The maximum atomic spin moments given here for 8 crystals of three elements were obtained by calculation, with r2SCAN as the method and Quantum ESPRESSO as the code. Structural relaxation was carried out earlier with PBE, and the relaxed structures served as input for these calculations. The mean atomic mass is taken from the chemical formula and does not depend on the calculations.

| crystal | structure | mean atomic mass (u) | max. spin moment of an atom (μB) |
|---|---|---|---|
| Co2RhIr | Pmm2 | 103 | 2.16 |
| TaMnN2 | P-6m2 | 66 | 3.74 |
| TaVO4 | Cmmm | 49 | 1.54 |
| Co3RuSi4 | R3 | 49 | 0.57 |
| MnCoSi | Pnma | 47 | 3.49 |
| LaTiO3 | P-3m1 | 47 | 0.00 |
| TiAlO3 | R3c | 25 | 0.72 |
| LiMnF3 | R-3 | 24 | 4.23 |

Among all entries, LiMnF3 shows the largest maximum atomic spin moment and LaTiO3 the smallest maximum atomic spin moment, with values of 4.23 μB and 0.00 μB respectively. The maximum atomic spin moment gives little indication of the mean atomic mass here, since the two do not follow each other in any clear way. Averaged over the 3 crystals that contain manganese, the maximum atomic spin moment is 3.82 μB. For the rest of the table the mean is 1.00 μB.